Calculated work function and density of states near the Fermi level of films with (11-20) faces

For 9 films with (11-20) faces, the table lists work function and density of states near the Fermi level as calculated at the BEEF-vdW level in VASP. Before these calculations, I relaxed all structures with r2SCAN.

| crystal | crystal structure | film | work function (eV) | DOS within 0.2 eV of the Fermi level (states/eV per atom) |
|---|---|---|---|---|
| La2CoCuO6(11-20) | R-3 | 10.9 Å | 5.57 | 0.554 |
| Zr3NbC2N2(11-20) | R-3m | 8.1 Å | 3.29 | 0.452 |
| VGe2(11-20) | P6_222 | 6.3 Å | 4.35 | 0.648 |
| Ti2CoNi2Si4(11-20) | P3m1 | 7.7 Å | 4.56 | 0.625 |
| LaAlSi2(11-20) | P-3m1 | 8.3 Å | 3.72 | 0.415 |
| TiTaCN(11-20) | R3m | 6.1 Å | 4.05 | 0.465 |
| ScInCu(11-20) | P6_3/mmc | 9.0 Å | 4.40 | 0.913 |
| Zr2TaSiC4(11-20) | P3m1 | 8.5 Å | 3.54 | 0.298 |
| Pd2Te3(11-20) | R-3 | 10.6 Å | 5.13 | 0.503 |

The work function ranges from 3.29 eV for Zr3NbC2N2(11-20) to 5.57 eV for La2CoCuO6(11-20). As a rule, a higher density of states near the Fermi level goes with a larger work function in this table, with some exceptions. The tendency does not hold for VGe2(11-20) and Pd2Te3(11-20). Although VGe2(11-20) has the higher density of states near the Fermi level, 0.648 states/eV per atom compared with 0.503 states/eV per atom, its work function of 4.35 eV is smaller than the 5.13 eV of Pd2Te3(11-20). There is a further exception in my results. For ScInCu(11-20) I obtain a density of states near the Fermi level of 0.913 states/eV per atom and a work function of 4.40 eV, whereas for La2CoCuO6(11-20) the values are 0.554 states/eV per atom and 5.57 eV. So ScInCu(11-20) has the higher density of states near the Fermi level, yet its work function is smaller than that of La2CoCuO6(11-20). Averaged over the 3 crystals that contain carbon, the work function is 3.63 eV. For the rest it is 4.62 eV.